Calculations with WC in FLEUR MaX-R8.1 gave the Fermi velocities shown below for 8 crystals that contain nitrogen. The crystal structures were relaxed beforehand with a different method, PBEsol. The column for mean atomic mass follows directly from each formula and involves no calculation of the crystal.

```
crystal,structure,mean atomic mass (u),mean Fermi velocity (×10⁵ m/s)
WMoN2,P3m1,77,3.7
VN,WC type,32,2.5
HfVN2,P4/mmm,64,4.1
ZrTiN2,R-3m,42,6.9
TaNbCN,P3m1,75,4.6
ZrTiCN,P4/mmm,41,6.7
HfMoN,P3m1,96,5.8
ZrGeN2,P-6m2,48,2.6
```

Of all entries, ZrTiN2 has the highest Fermi velocity (6.9 ×10⁵ m/s). The lowest belongs to VN (2.5 ×10⁵ m/s). In this table, the mean atomic mass and the Fermi velocity show no clear relation.